The following 11 crystals that contain hafnium were calculated with PET-OMAD-S. The program was UPET 0.3.1. The table shows their formation energy, mean nearest-neighbour distance and density. One column differs in kind. The mean atomic mass follows from the formula and is not a calculated result.

\begin{tabular}{lrrrrr}
\hline
crystal & structure & formation energy (eV/atom) & mean atomic mass (u) & mean nearest-neighbour distance (Å) & density (g/cm³) \\
\hline
HfTiB4 & Immm & -1.06 & 44.93 & 1.99 & 8.18 \\
Hf3Al3C5 & P6\_3/mmc & -0.62 & 61.50 & 2.12 & 8.69 \\
Hf2TiSi6 & C222 & -0.59 & 63.71 & 2.59 & 6.96 \\
Zr2HfCN2 & P3m1 & -1.68 & 66.83 & 2.27 & 9.28 \\
Hf3Sn3N8 & R-3m & -0.84 & 71.69 & 2.11 & 9.05 \\
Hf2TiN3 & C2/m & -1.93 & 74.48 & 2.17 & 11.52 \\
HfTi3 & P-6m2 & 0.04 & 80.52 & 2.87 & 7.42 \\
HfMoC & R3m & -0.45 & 95.48 & 2.15 & 11.43 \\
HfTaN2 & C2/m & -1.34 & 96.86 & 2.23 & 14.37 \\
HfTaN2 & P-6m2 & -1.61 & 96.86 & 2.20 & 14.82 \\
Hf2Mo & I4/mmm & -0.01 & 150.98 & 2.81 & 13.01 \\
\hline
\end{tabular}

- The density and the mean atomic mass tend to rise together. Where the density is higher, the mean atomic mass is mostly higher too.
- Zr2HfCN2 is an exception. Its density is higher than that of HfTi3 (9.28 g/cm³ against 7.42 g/cm³). Yet its mean atomic mass, 66.83 u, is lower than that of HfTi3, 80.52 u.
- HfTi3 has the heavier atoms, yet it is the less dense of the two. The reason is the room its atoms occupy. Its volume per atom is 18.02 Å³, against 11.96 Å³ for Zr2HfCN2. Density is mean atomic mass over volume per atom, so the larger volume decides the matter.
- The density reaches its maximum for HfTaN2 (P-6m2) and its minimum for Hf2TiSi6. The two values are 14.82 g/cm³ and 6.96 g/cm³.